Summary of formation energy, band gap and volume per atom for crystals of 5 elements

Calculations with r2SCAN, carried out in VASP 6.6.1, provide the formation energy, band gap and volume per atom of the 15 crystals of 5 elements listed below. The mean atomic mass listed in the table is obtained from the formula and not from the calculations.

| crystal | structure | mean atomic mass (u) | formation energy (eV/atom) | band gap (eV) | volume per atom (Å³) |
|---|---|---|---|---|---|
| Al2Ga3InSb3N3 | P31m | 65.4 | -0.21 | 0.00 | 19.944 |
| Al2GaIn5Sb2P6 | Pm | 70.4 | -0.33 | 0.00 | 25.736 |
| CaMgSnPBr3 | Pmmm | 64.8 | -1.25 | 0.00 | 27.741 |
| CsRbPdBr5F | Imm2 | 82.6 | -1.44 | 0.82 | 31.991 |
| Al2GaIn2SbAs4 | Cm | 77.5 | -0.42 | 0.84 | 26.221 |
| Sc2AlGa4InAs8 | Pm | 69.4 | -0.56 | 0.84 | 25.016 |
| Ti4PdPt3SiSn3 | R3m | 105.6 | -0.88 | 0.86 | 18.994 |
| AlGaIn2As2P2 | Cmm2 | 67.3 | -0.46 | 1.14 | 24.156 |
| Mg2Cd2TeSeS2 | Amm2 | 68.0 | -1.06 | 1.64 | 27.231 |
| Li2ZnGeSe2S2 | Fmm2 | 46.7 | -0.96 | 1.71 | 21.277 |
| MgZnIn2Si2N6 | P1 | 38.3 | -0.82 | 2.26 | 11.950 |
| Li3GaMo2As2O14 | P-1 | 29.8 | -2.00 | 3.34 | 11.328 |
| KLaZrSnO6 | P-42c | 48.4 | -2.96 | 3.82 | 13.592 |
| RbKSn8P6O24 | R3 | 41.1 | -2.13 | 4.11 | 17.385 |
| CsKPO3F | Pnma | 38.6 | -2.63 | 5.48 | 18.251 |

- Of the crystals in the table, CsRbPdBr5F has the largest volume per atom, at 31.991 Å³, and Li3GaMo2As2O14 has the smallest, at 11.328 Å³.
- The volume per atom tends to decrease as the band gap increases. Crystals whose band gap is larger mostly show a smaller volume per atom.
- One exception is Mg2Cd2TeSeS2, compared with Al2Ga3InSb3N3. Although the band gap of Mg2Cd2TeSeS2 is larger (1.64 eV against 0.00 eV), its volume per atom (27.231 Å³) is larger than that of Al2Ga3InSb3N3 (19.944 Å³).